# Calculated effective electron mass and minimum direct gap of crystals of space group Pnma

For 7 crystals of space group Pnma, the effective electron mass and minimum direct gap were calculated with SCAN using VASP, and the results are gathered in the following table. Structural relaxation had been performed earlier with PBE, and the resulting crystal structures were used as they were. It should be kept in mind that the mean atomic mass is determined by the formula and is not an outcome of the calculations.

| crystal | electron mass (mₑ) | minimum direct gap (eV) | mean atomic mass (u) |
|---|---|---|---|
| Bi2Te3 | 0.186 | 0.68 | 160.2 |
| Bi2Se3 | 0.269 | 1.07 | 131.0 |
| Bi2S3 | 0.337 | 1.54 | 102.8 |
| BaCO3 | 0.570 | 4.80 | 39.5 |
| SrCO3 | 0.593 | 5.10 | 29.5 |
| CaCO3 | 1.298 | 5.37 | 20.0 |
| MgCO3 | 1.839 | 5.25 | 16.9 |

Looking across the table, the effective electron mass is mostly larger where the minimum direct gap is larger, even if this does not hold for every pair of crystals. An exception can be seen in CaCO3 compared with MgCO3, since CaCO3 has a larger minimum direct gap (5.37 eV as opposed to 5.25 eV) but a smaller effective electron mass (1.298 mₑ as opposed to 1.839 mₑ). Within this set, CaCO3 has the largest minimum direct gap, at 5.37 eV, whereas Bi2Te3 has the smallest minimum direct gap, at 0.68 eV. Along MgCO3 5.25 eV, CaCO3 5.37 eV, SrCO3 5.10 eV, BaCO3 4.80 eV, where the changing element moves down its group, the minimum direct gap goes up at some steps and down at others.